This table gathers calculated values of the minimum direct gap, energy above the bulk and electron affinity for 11 sheets that contain sulfur. All of them come from rev-vdW-DF2 calculations run in Quantum ESPRESSO.

| crystal | form | minimum direct gap (eV) | energy above the bulk (J/m²) | electron affinity (eV) |
|---|---|---|---|---|
| GeSnSe2S2 | single layer | 0.3 | 0.3 | 5.8 |
| ZrSnS4 | single layer | 0.8 | 0.3 | 6.5 |
| PdS2 | 4 layers | 0.9 | 0.4 | 4.9 |
| PdPt3S8 | 2 layers | 1.0 | 0.3 | 5.5 |
| ZrHf4S10 | single layer | 1.2 | 0.3 | 5.4 |
| PtSnS4 | 2 layers | 1.2 | 0.3 | 5.2 |
| GaSBr | single layer | 1.5 | 0.2 | 5.2 |
| ZrS2 | 2 layers | 1.6 | 0.3 | 5.5 |
| MoS2 | 2 layers | 1.7 | 0.4 | 4.5 |
| WMoS4 | single layer | 1.8 | 0.4 | 4.3 |
| GaS | 2 layers | 2.1 | 0.3 | 4.1 |

Of the crystals in the table, ZrSnS4 has the largest electron affinity, at 6.5 eV, and GaS the smallest electron affinity, at 4.1 eV. The two properties tend to move in opposite directions: where the electron affinity is larger, the minimum direct gap is usually smaller. A counterexample appears with ZrS2 and PdS2: with 5.5 eV against 4.9 eV, ZrS2 has the larger electron affinity, and still its minimum direct gap is larger, at 1.6 eV compared with 0.9 eV. A mean electron affinity of 5.8 eV is found for the 3 crystals that contain tin, and one of 4.9 eV for the remaining crystals.